The density, mean nearest-neighbour distance and density of states near the Fermi level were calculated for 8 crystals that contain tantalum. The method is PBE. The program is VASP 6.6.1. The calculations do not give the mean atomic mass. The formula does.

| crystal | structure | density (g/cm³) | mean atomic mass (u) | mean nearest-neighbour distance (Å) | DOS within 0.2 eV of the Fermi level (states/eV per atom) |
|---|---|---|---|---|---|
| TaNbCN | R3m | 11.19 | 75 | 2.20 | 0.29 |
| Sc2TaAsN4 | P-6m2 | 7.34 | 50 | 2.23 | 0.08 |
| ZrTaC2 | Pmmm | 9.62 | 74 | 2.26 | 0.42 |
| TaV2MoS6 | R3 | 5.56 | 57 | 2.39 | 0.59 |
| TaVMoSi6 | P2 | 6.67 | 55 | 2.52 | 0.40 |
| Ta2Nb3P5 | R-3m | 8.12 | 80 | 2.52 | 0.69 |
| Ta2Ag | CdI2 type | 14.25 | 157 | 2.64 | 0.76 |
| ScTaMo2 | P2/m | 9.91 | 104 | 2.77 | 0.96 |

The mean nearest-neighbour distance is largest for ScTaMo2 (2.77 Å) and smallest for TaNbCN (2.20 Å). Crystals with a higher density of states near the Fermi level mostly have a larger mean nearest-neighbour distance. The tendency does not hold for TaV2MoS6 and TaVMoSi6. The density of states near the Fermi level of TaV2MoS6 is higher (0.59 states/eV per atom, against 0.40 states/eV per atom for TaVMoSi6). Its mean nearest-neighbour distance is smaller (2.39 Å, against 2.52 Å).